Calculated with PBEsol in VASP, the band gap, density and volume per atom of 8 crystals of space group Cm are listed here. The mean atomic mass column follows directly from each formula.

```
crystal        band gap (eV)  density (g/cm³)  volume per atom (Å³)  mean atomic mass (u)
Zr3Nb3CN5                0.0              7.8                  11.2                 52.87
Al3Ga3Bi2N4              0.0              6.8                  15.5                 63.68
AlGaIn2Sb2As2            0.0              5.2                  28.5                 89.96
AlGa5As2N4               0.0              5.6                  14.3                 48.46
Ga3In3As2P4              0.3              4.9                  23.6                 68.95
Ta2NbVO10                1.2              6.0                  13.2                 47.55
Al2InP3                  1.7              3.3                  22.0                 43.62
Sc2Al3In2N7              2.3              5.7                  10.5                 35.61
```

With mean atomic mass 48.46 u for AlGa5As2N4 and 47.55 u for Ta2NbVO10, the two are close, yet their band gaps differ clearly: 0.0 eV against 1.2 eV. Where the mean atomic mass is higher, the band gap is mostly smaller. Ga3In3As2P4 and AlGa5As2N4 go against this tendency. The mean atomic mass of Ga3In3As2P4 is 68.95 u and that of AlGa5As2N4 is 48.46 u, but the band gap of Ga3In3As2P4, 0.3 eV, is larger than that of AlGa5As2N4, 0.0 eV. Split by whether they contain gallium, the crystals give mean band gaps of 0.1 eV for the 4 that do and 1.3 eV for the others.